Crystals of space group Cmc2_1 that contain nitrogen: band gaps

We calculated the band gaps of 7 crystals of space group Cmc2_1 that contain nitrogen. The method was PBE. The program was SIESTA 5.4.2. The results are collected in the table below. The structures used here were not relaxed with the same method. They were relaxed beforehand with PBEsol. The average atomic mass is given for reference. It follows from the formula of each crystal.

```
crystal  band gap (eV)  mean atomic mass (u)
B3P2N            1.745                  18.1
Al3P2N           1.913                  26.2
Sc2AlN3          0.772                  26.5
VMo2N3           0.000                  47.5
Ga3P2N           1.615                  47.5
RuMo2N3          0.000                  55.8
In3P2N           0.419                  70.1
```

There is a tendency in the table. Crystals with a larger band gap generally show a lower mean atomic mass. It holds for most crystals, but not necessarily for all. Take In3P2N and VMo2N3 as a counterexample. Their band gap values are 0.419 eV and 0.000 eV. Their mean atomic mass values are 70.1 u and 47.5 u. So In3P2N has the larger band gap, but its mean atomic mass is higher. Here one element moves down its group: B3P2N 1.745 eV, Al3P2N 1.913 eV, Ga3P2N 1.615 eV, In3P2N 0.419 eV. The band gap does not change in one direction only. Some crystals contain phosphorus. There are 4 of them. On average, their band gap is 1.423 eV. For the others, the average is 0.257 eV.